### Table of work function and density of states near the Fermi level for films that contain aluminium

The work function and density of states near the Fermi level of 10 films that contain aluminium were calculated with r2SCAN, using the unnamed plane-wave code, and are given in the table. Relaxation of the structures was done earlier, with PBEsol.

```json
[
  {"crystal": "AlGaNi4Re2(100)", "crystal structure": "C2/m", "film": "3.5 Å", "work function (eV)": 4.697, "DOS within 0.2 eV of the Fermi level (states/eV per atom)": 1.196},
  {"crystal": "TiAl2Co3(001)", "crystal structure": "–", "film": "12 Å, Ti at the surface", "work function (eV)": 3.840, "DOS within 0.2 eV of the Fermi level (states/eV per atom)": 0.850},
  {"crystal": "TiNbAl2Ru4(10-10)", "crystal structure": "R-3m", "film": "5.0 Å", "work function (eV)": 4.175, "DOS within 0.2 eV of the Fermi level (states/eV per atom)": 0.691},
  {"crystal": "Al2CoCu(110)", "crystal structure": "P4/mmm", "film": "6.1 Å", "work function (eV)": 4.811, "DOS within 0.2 eV of the Fermi level (states/eV per atom)": 0.650},
  {"crystal": "ZrAl3(100)", "crystal structure": "I4/mmm", "film": "6.0 Å", "work function (eV)": 4.366, "DOS within 0.2 eV of the Fermi level (states/eV per atom)": 0.627},
  {"crystal": "Al6Co5Cu5Sn4(110)", "crystal structure": "–", "film": "10 Å, Sn at the surface", "work function (eV)": 4.135, "DOS within 0.2 eV of the Fermi level (states/eV per atom)": 0.525},
  {"crystal": "AlFeCo(010)", "crystal structure": "–", "film": "8 Å, Al at the surface", "work function (eV)": 4.444, "DOS within 0.2 eV of the Fermi level (states/eV per atom)": 0.522},
  {"crystal": "AlNiCu(110)", "crystal structure": "I4mm", "film": "8.2 Å", "work function (eV)": 4.901, "DOS within 0.2 eV of the Fermi level (states/eV per atom)": 0.454},
  {"crystal": "GaAl3As4(11-20)", "crystal structure": "P-3m1", "film": "9.3 Å", "work function (eV)": 5.403, "DOS within 0.2 eV of the Fermi level (states/eV per atom)": 0.317},
  {"crystal": "AlB2AsP2(11-20)", "crystal structure": "P3m1", "film": "5.0 Å", "work function (eV)": 5.407, "DOS within 0.2 eV of the Fermi level (states/eV per atom)": 0.309}
]
```

Work function is largest for AlB2AsP2(11-20) (5.407 eV) and smallest for TiAl2Co3(001) (3.840 eV). A higher density of states near the Fermi level generally goes with a smaller work function here, though not in every case. AlGaNi4Re2(100) and Al6Co5Cu5Sn4(110) go against this: AlGaNi4Re2(100) has the higher density of states near the Fermi level (1.196 states/eV per atom against 0.525 states/eV per atom) but the larger work function (4.697 eV against 4.135 eV). The 4 crystals that contain cobalt have a mean work function of 4.308 eV, the rest 4.825 eV.